# Minimum direct gap and effective electron mass of crystals of three elements

The table lists the minimum direct gap and effective electron mass of 10 crystals of three elements, calculated with optB88-vdW in CP2K. We use crystal structures that PBE relaxed beforehand. The formula alone fixes the mean atomic mass, so this column does not depend on the calculations.

```
crystal,structure,mean atomic mass (u),minimum direct gap (eV),electron mass (mₑ)
CsAu2I3,Cmcm,151.26,1.4,0.29
MgCdTe2,P3m1,97.98,0.9,0.09
Si4SnC5,P3m1,29.11,2.7,0.42
Si3Ge3N8,R3,29.59,3.0,0.34
MgZn5O6,P31m,37.27,1.1,0.18
ScTaO4,P2_1/c,48.32,3.7,1.44
Li2TiO3,C2/c,18.29,2.5,1.04
LiCuH2,I-42d,18.13,2.7,0.63
GaInO3,R32,46.51,1.5,0.16
Al3InAs4,R3m,61.93,0.8,0.07
```

In most cases, a crystal with a larger effective electron mass also shows a larger minimum direct gap. Li2TiO3 runs against this tendency: its effective electron mass is larger than that of Si3Ge3N8 (1.04 mₑ against 0.34 mₑ), yet its minimum direct gap is smaller (2.5 eV against 3.0 eV). The smallest minimum direct gap belongs to Al3InAs4 (0.8 eV), the largest minimum direct gap to ScTaO4 (3.7 eV).